**Results for crystals of space group Fd-3m: band gap and effective electron mass**

We calculate the band gap and effective electron mass of 9 crystals of space group Fd-3m with GLLB-SC, using GPAW, and collect the results in the table below. Before these calculations, we relax the crystal structures with r2SCAN. Unlike the other columns, the mean atomic mass results from the formula alone.

| crystal | mean atomic mass (u) | band gap (eV) | electron mass (mₑ) |
|---|---|---|---|
| TiO2 | 26.62 | 5.7 | 1.160 |
| SiO2 | 20.03 | 10.2 | 0.627 |
| GeO2 | 34.88 | 5.6 | 0.375 |
| Hf3N4 | 84.50 | 2.4 | 0.356 |
| SnO2 | 50.24 | 4.6 | 0.329 |
| In2Ge2O7 | 44.26 | 3.3 | 0.253 |
| In2Sn2O7 | 52.64 | 2.1 | 0.227 |
| Ge3N4 | 39.13 | 3.5 | 0.205 |
| Sn3N4 | 58.88 | 1.4 | 0.120 |

The table shows a tendency for the mean atomic mass to decrease as the band gap increases. Hf3N4 departs from this tendency. Its band gap is larger than that of In2Sn2O7 (2.4 eV against 2.1 eV), but its mean atomic mass is higher (84.50 u against 52.64 u). The mean band gap is 5.2 eV among the 6 crystals that contain oxygen and 2.4 eV among the others. The band gap falls steadily through the series SiO2 10.2 eV, GeO2 5.6 eV, SnO2 4.6 eV, in which one element descends its group. SiO2 has the largest band gap in the table (10.2 eV), and Sn3N4 has the smallest band gap (1.4 eV).